**Point defects in crystals that contain silicon and their outward shift of the neighbours, gap between filled and empty levels, maximum shift of a host atom and defect formation energy**

What we had here were 10 point defects in crystals that contain silicon, and for each of them we calculated the outward shift of the neighbours, gap between filled and empty levels, maximum shift of a host atom and defect formation energy with PBEsol, using GPAW 26.7.0.

```
crystal    crystal structure                                                       defect  mean outward shift of neighbours (Å)  gap between filled and empty levels (eV)  max. shift of a host atom (Å)  defect formation energy (eV)
Si7Ge                   C2/m            Ge-on-Si antisite (site 1 of 7), cell of 32 atoms                                  0.03                                       0.5                           0.04                         0.060
SiGe3                    R3m  Si-on-Ge antisite (next to 3 Ge and 1 Si), cell of 28 atoms                                 -0.04                                       0.3                           0.04                        -0.052
Co4Si3Ge                  R3   Co vacancy (next to 6 Co, 1 Ge and 6 Si), cell of 31 atoms                                 -0.03                                       0.0                           0.11                         1.525
SiGeO4                  P2_1                          Si-on-Ge antisite, cell of 24 atoms                                 -0.13                                       4.2                           0.15                        -3.401
SiGe3C4                   Cm                    C vacancy (site 4 of 4), cell of 31 atoms                                  0.00                                       0.1                           0.16                         2.406
SiGe5N8                 R-3m          N vacancy (next to 3 Ge and 1 Si), cell of 27 atoms                                 -0.01                                       0.0                           0.16                         2.570
Si5Ge3Sn2                 Cm  Si-on-Sn antisite (next to 2 Ge and 2 Si), cell of 30 atoms                                 -0.17                                       0.2                           0.18                        -0.127
MoSi2                 P6_222                                 Si vacancy, cell of 26 atoms                                 -0.05                                       0.0                           0.19                         1.169
Si7Ge5                    Cm                   Ge vacancy (site 2 of 5), cell of 35 atoms                                 -0.36                                       0.0                           0.66                         3.379
Si5Ge2                    Cm                  Si vacancy (site 1 of 10), cell of 27 atoms                                 -0.55                                       0.0                           1.94                         2.965
```

Crystals whose gap between filled and empty levels was larger usually had a defect formation energy that was lower, with some exceptions. Take the Ge-on-Si antisite in Si7Ge and the Si-on-Sn antisite in Si5Ge3Sn2. The Ge-on-Si antisite in Si7Ge had a larger gap between filled and empty levels (0.5 eV vs. 0.2 eV) but a higher defect formation energy (0.060 eV vs. -0.127 eV), which went against the trend.

The defects were neutral, and their energies were for atoms exchanged with the pure elements.